Below are 13 crystals of space group R32, each with its band gap and volume per atom as calculated with PBEsol in CP2K 2026.2.

```
crystal,band gap (eV),volume per atom (Å³)
AlInO3,2.25,10.8
BaSc2TiO6,2.03,13.1
BaNbAl2O6,0.00,11.0
Au5Sb,0.00,18.3
BaTiAl2O6,1.54,10.9
BaAl2SnO6,0.16,11.3
Pd3Se2,0.00,18.7
V3Cr3Si2,0.00,11.8
BaHfAl2O6,3.21,11.0
Ta2CuAgO6,0.71,11.3
Nb3Ga2W3,0.00,16.0
HgPbO3,0.00,14.8
LaScAl2O6,3.80,10.3
```

Crystals with a larger band gap mostly have a smaller volume per atom. Compare BaSc2TiO6 and BaNbAl2O6. The band gap of BaSc2TiO6 is larger, 2.03 eV against 0.00 eV, but its volume per atom is larger: 13.1 Å³ against 11.0 Å³. The volume per atom ranges from 10.3 Å³ for LaScAl2O6 up to 18.7 Å³ for Pd3Se2.